Crystals that contain strontium: minimum direct gaps

The minimum direct gaps shown below were not measured but calculated, with rSCAN in VASP, for 7 crystals that contain strontium. Before these calculations, the crystal structures had already been relaxed with a different method, r2SCAN. The mean atomic mass is listed only for comparison, since it can be found from the formula without any calculation.

\begin{tabular}{lrrr}
\hline
crystal & structure & minimum direct gap (eV) & mean atomic mass (u) \\
\hline
SrZrO3 & cubic perovskite & 4.180 & 45.37 \\
SrHfAl2O6 & P4/mmm & 3.209 & 41.61 \\
SrZrAl2O6 & P4/mmm & 2.715 & 32.88 \\
Sr2TiSnO6 & P4/mmm & 2.704 & 43.78 \\
SrCu2O2 & I4\_1/amd & 2.123 & 49.34 \\
SrTiAl2O6 & P4/mmm & 1.007 & 28.54 \\
SrCdO2 & P4/mmm & 0.828 & 58.01 \\
\hline
\end{tabular}

- If we compare the mean atomic mass with the minimum direct gap, no clear pattern appears in these data.
- Going down a group of the periodic table, the minimum direct gap grows steadily in the series SrTiAl2O6 1.007 eV, SrZrAl2O6 2.715 eV, SrHfAl2O6 3.209 eV.
- Of all the crystals listed, SrZrO3 has the largest minimum direct gap (4.180 eV) and SrCdO2 the smallest (0.828 eV).